Calculations with r2SCAN+D3(BJ) in the unnamed plane-wave code gave the density and maximum zone-centre phonon frequency without LO shift listed here. The table holds 9 crystals that contain nitrogen.

\begin{tabular}{lrrr}
\hline
crystal & structure & density (g/cm³) & max. phonon at Γ, no LO shift (cm⁻¹) \\
\hline
InN & wurtzite & 6.924 & 581.18 \\
Y3Sc4InN8 & Pmmm & 5.499 & 676.51 \\
GaAlN2 & P-4m2 & 4.797 & 716.10 \\
CuPN2 & I-42d & 5.384 & 1027.51 \\
AlBPN & P-6m2 & 2.202 & 1036.32 \\
AgCNO & Cmcm & 4.242 & 2182.14 \\
H4C4NO & C2/c & 1.522 & 3208.40 \\
H25C23NO4 & P-1 & 1.287 & 3294.08 \\
H5C5N3O & P-1 & 1.574 & 3589.02 \\
\hline
\end{tabular}

Compare maximum zone-centre phonon frequency without LO shift and density. In most cases, the crystal with the higher maximum zone-centre phonon frequency without LO shift has the lower density. The tendency does not hold for CuPN2 and GaAlN2. The maximum zone-centre phonon frequency without LO shift is 1027.51 cm⁻¹ for CuPN2 and 716.10 cm⁻¹ for GaAlN2. The density is 5.384 g/cm³ for CuPN2 and 4.797 g/cm³ for GaAlN2, so higher for CuPN2. CuPN2 and AlBPN have nearly the same maximum zone-centre phonon frequency without LO shift: 1027.51 cm⁻¹ and 1036.32 cm⁻¹. Their density differs clearly: 5.384 g/cm³ against 2.202 g/cm³.